# Films with (110) faces: minimum direct gap and ionisation energy

The table that follows gathers 13 films with (110) faces together with their minimum direct gap and ionisation energy. The values are not measured but calculated, with revTPSS as implemented in VASP 6.6.1. The geometries come from an earlier relaxation with PBE.

| crystal | crystal structure | film | minimum direct gap (eV) | ionisation energy (eV) |
|---|---|---|---|---|
| BaSrCl2F2(110) | Imma | 8.6 Å | 5.5 | 6.54 |
| MgCO3(110) | Pnma | 7.0 Å | 4.1 | 6.50 |
| LiNO2(110) | Imm2 | 13.9 Å | 2.3 | 6.32 |
| InP(110) | zinc blende | 8.4 Å | 1.3 | 5.23 |
| SiGe(110) | zinc blende | 7.9 Å, H-capped | 1.2 | 4.68 |
| YScInN3(110) | I4mm | 9.5 Å | 0.8 | 3.68 |
| InN(110) | zinc blende | 7.1 Å | 0.7 | 5.25 |
| YSc2InN4(110) | – | 10 Å, In at the surface | 0.6 | 4.10 |
| HfC(110) | zinc blende | 10.7 Å | 0.4 | 3.14 |
| YSc2AlN4(110) | – | 10 Å, Al at the surface | 0.4 | 4.61 |
| YSc2GaN4(110) | – | 10 Å, Ga at the surface | 0.3 | 4.71 |
| YSc2In2N5(110) | I4mm | 4.7 Å | 0.3 | 3.70 |
| TiPtSi(110) | half-Heusler | 10.4 Å | 0.2 | 4.16 |

A larger minimum direct gap goes, in most cases, with a higher ionisation energy. Consider YScInN3(110) and YSc2GaN4(110). The minimum direct gap is 0.8 eV for YScInN3(110) and 0.3 eV for YSc2GaN4(110), so YScInN3(110) has the larger minimum direct gap. Its ionisation energy, however, is lower: 3.68 eV, as against 4.71 eV. A further exception concerns HfC(110) and TiPtSi(110): HfC(110) has the larger minimum direct gap (0.4 eV against 0.2 eV), yet its ionisation energy of 3.14 eV is lower than the 4.16 eV of TiPtSi(110). The largest minimum direct gap in the table belongs to BaSrCl2F2(110) and the smallest to TiPtSi(110).